**Data for crystals of space group R-3m: volume per atom, elastic constant C44 and elastic constant C11**

For 10 crystals of space group R-3m, the volume per atom, elastic constant C44 and elastic constant C11 were calculated with SevenNet-l3i5, using SevenNet. The values are given in the table below.

| crystal | volume per atom (Å³) | C44 (GPa) | C11 (GPa) |
|---|---|---|---|
| Ca3La3Pb2 | 33.3 | 11 | 54.05 |
| Li6SeC | 11.8 | 11 | 91.06 |
| Cu3Ag2 | 14.4 | 26 | 173.11 |
| SrCa3O4 | 15.0 | 65 | 178.29 |
| Sc3AlCu2O8 | 11.5 | 35 | 197.66 |
| CaLi2Mn3O8 | 12.0 | 25 | 202.60 |
| FeCoNi2 | 10.9 | 80 | 273.07 |
| Ge3Sn3N8 | 12.0 | 96 | 317.39 |
| Co2Ni2Pd | 11.8 | 70 | 321.85 |
| Hf2Cr3CN4 | 10.2 | 110 | 415.82 |

A higher elastic constant C44 tends to go with a higher elastic constant C11 in this table. This does not hold for SrCa3O4 and CaLi2Mn3O8. The elastic constant C44 of SrCa3O4 is higher (65 GPa against 25 GPa), but its elastic constant C11 is lower (178.29 GPa against 202.60 GPa).

Calculations of this kind do not show whether all of these crystals can be made, and some of them exist only on paper.